**Crystals with the fluorite structure, product of resistivity and mean free path, Drude plasma energy and lattice parameter a**

Computed with PBE (VASP 6.6.1): product of resistivity and mean free path, Drude plasma energy and lattice parameter a for 9 crystals with the fluorite structure.

```
crystal,resistivity × mean free path (×10⁻¹⁶ Ω m²),Drude plasma energy (eV),a (Å)
MoH2,5.69,7.2,4.41
CrH2,5.99,5.3,4.11
VH2,7.21,5.0,4.21
LiGa2,7.31,9.1,5.99
CoSi2,9.34,6.3,5.36
TiH2,10.88,2.9,4.42
NiSi2,12.36,5.7,5.44
ScH2,12.73,4.6,4.78
PtSn2,13.95,5.9,6.55
```

PtSn2 has the largest lattice parameter a (6.55 Å), CrH2 the smallest (4.11 Å). A larger product of resistivity and mean free path usually goes with a larger lattice parameter a.

Compare ScH2 and LiGa2: the product of resistivity and mean free path of ScH2 is larger (12.73 ×10⁻¹⁶ Ω m² against 7.31 ×10⁻¹⁶ Ω m²), while its lattice parameter a is smaller (4.78 Å against 5.99 Å). With almost equal product of resistivity and mean free path (7.21 ×10⁻¹⁶ Ω m² and 7.31 ×10⁻¹⁶ Ω m²), VH2 and LiGa2 still differ clearly in lattice parameter a (4.21 Å and 5.99 Å).